For 10 point defects in crystals that contain magnesium, I computed the defect formation energy and outward shift of the neighbours with SevenNet at the SevenNet-l3i5 level, and the results are collected in the following table.

```
crystal     crystal structure                                               defect  defect formation energy (eV)  mean outward shift of neighbours (Å)
MgZn3HgS5                 R3m           S vacancy (next to 4 Zn), cell of 29 atoms                         3.732                                 −0.17
Mg2Zn3SeS4                R3m  Mg vacancy (next to 3 S and 1 Se), cell of 29 atoms                         5.077                                 −0.16
Mg4HfTiO8                C2/m    Ti-on-Mg antisite (4-fold site), cell of 28 atoms                         1.083                                 −0.10
LuMg6Sc                 P-6m2           Mg vacancy (site 2 of 2), cell of 23 atoms                         1.111                                 −0.01
MgAlInO4                 Imma                         In vacancy, cell of 27 atoms                         7.468                                  0.09
Mg2SiGeO6                  R3    Ge-on-Mg antisite (site 1 of 2), cell of 40 atoms                         5.279                                  0.11
KMgF3        cubic perovskite                          F vacancy, cell of 39 atoms                         5.675                                  0.11
MgScGaO4                 Imma                         Mg vacancy, cell of 27 atoms                         8.053                                  0.16
RbMgF3               P6_3/mmc            F vacancy (site 2 of 2), cell of 29 atoms                         5.697                                  0.28
Mg2Zn3O5                  R3m           Mg vacancy (site 1 of 2), cell of 29 atoms                         7.799                                  0.31
```

The table shows a general trend of larger outward shifts of the neighbours in crystals with higher defect formation energies. Compared with the Ti-on-Mg antisite in Mg4HfTiO8, the S vacancy in MgZn3HgS5 has a higher defect formation energy, 3.732 eV against 1.083 eV. Its outward shift of the neighbours, however, is smaller: −0.17 Å for the S vacancy in MgZn3HgS5 and −0.10 Å for the Ti-on-Mg antisite in Mg4HfTiO8. The Mg vacancy in Mg2Zn3SeS4 and the Mg vacancy in LuMg6Sc also depart from the tendency. Although the defect formation energy of the Mg vacancy in Mg2Zn3SeS4 is higher, at 5.077 eV compared with 1.111 eV for the Mg vacancy in LuMg6Sc, its outward shift of the neighbours (−0.16 Å) is smaller than that of the Mg vacancy in LuMg6Sc (−0.01 Å). At 0.31 Å, the outward shift of the neighbours of the Mg vacancy in Mg2Zn3O5 is the largest in the set. The smallest outward shift of the neighbours belongs to the S vacancy in MgZn3HgS5, with −0.17 Å. The defect energies are for neutral defects, with atoms exchanged with the pure elements.